Progress table: volume per atom and density of crystals that contain tungsten

The table below lists the volume per atom and density I have calculated so far for 7 crystals that contain tungsten, using r2SCAN+rVV10 in VASP. The mean atomic mass column is taken from the formulas and not from any of the runs.

```
crystal,structure,volume per atom (Å³),mean atomic mass (u),density (g/cm³)
WS2,rutile,18.3,82.65,7.51
WSe2,P6_3/mmc,20.8,113.93,9.11
WSe2,CdI2 type,20.8,113.93,9.09
WS2,fluorite,16.7,82.65,8.22
WS2,CdI2 type,18.1,82.65,7.58
WC,WC type,10.4,97.93,15.61
WSe2,P-6m2,22.6,113.93,8.35
```

The volume per atom ranges from 10.4 Å³ for WC to 22.6 Å³ for WSe2 (P-6m2). On the whole, a larger volume per atom is mostly found in the crystals whose mean atomic mass is higher. I note an exception in WC compared with WS2 (rutile): its mean atomic mass is higher (97.93 u versus 82.65 u), while its volume per atom is smaller (10.4 Å³ versus 18.3 Å³). The 3 crystals that contain selenium have a mean volume per atom of 21.4 Å³, while the others average 15.9 Å³.